**Table of volume per atom and minimum optical phonon frequency for crystals that contain phosphorus**

The table lists the volume per atom and minimum optical phonon frequency of 14 crystals that contain phosphorus, calculated with SevenNet-l3i5 in SevenNet 0.13.0. The mean atomic mass is not a calculated result but follows directly from the chemical formula.

| crystal | mean atomic mass (u) | volume per atom (Å³) | min. optical phonon at Γ (cm⁻¹) |
|---|---|---|---|
| Ta2NbPSe10 (Pmm2) | 91.11 | 26.493 | −78.31 |
| In4As3P (Cm) | 89.38 | 28.813 | 51.09 |
| Co2NiPtP2 (P-62m) | 72.26 | 12.081 | −134.10 |
| LuCo4P2 (P4_2/mnm) | 67.52 | 12.380 | 88.95 |
| Ga4As3P (Cm) | 66.83 | 22.915 | 67.33 |
| Cu3P (ReO3 type) | 55.40 | 20.666 | −127.26 |
| Al2SbP (R-3m) | 51.67 | 19.591 | 69.39 |
| AlInP2 (R3m) | 50.94 | 23.436 | 88.99 |
| Al6As5P (P3m1) | 47.29 | 23.015 | 43.45 |
| Zr7P4O8 (P-1) | 46.87 | 16.293 | −93.74 |
| Si3GeSn2P8 (Pm) | 45.86 | 24.665 | −92.29 |
| SrLiGaP2 (I-4m2) | 45.25 | 20.167 | 50.04 |
| Al5As3P2 (R3m) | 42.16 | 22.286 | 51.97 |
| Na3P (P6_3/mmc) | 24.99 | 23.480 | 79.76 |

The mean atomic mass does not follow the minimum optical phonon frequency in any evident manner here. Of the entries, 4 contain aluminium. Their minimum optical phonon frequency averages 63.45 cm⁻¹, against −18.85 cm⁻¹ for the others. Of all entries, the highest minimum optical phonon frequency belongs to AlInP2 (88.99 cm⁻¹) and the lowest minimum optical phonon frequency to Co2NiPtP2 (−134.10 cm⁻¹). In4As3P and Al5As3P2 have nearly the same minimum optical phonon frequency (51.09 cm⁻¹ and 51.97 cm⁻¹) but clearly different values of the mean atomic mass, at 89.38 u and 42.16 u.

Imaginary phonon frequencies are listed as negative values in the table. Their presence shows that the structure is not stable in this form.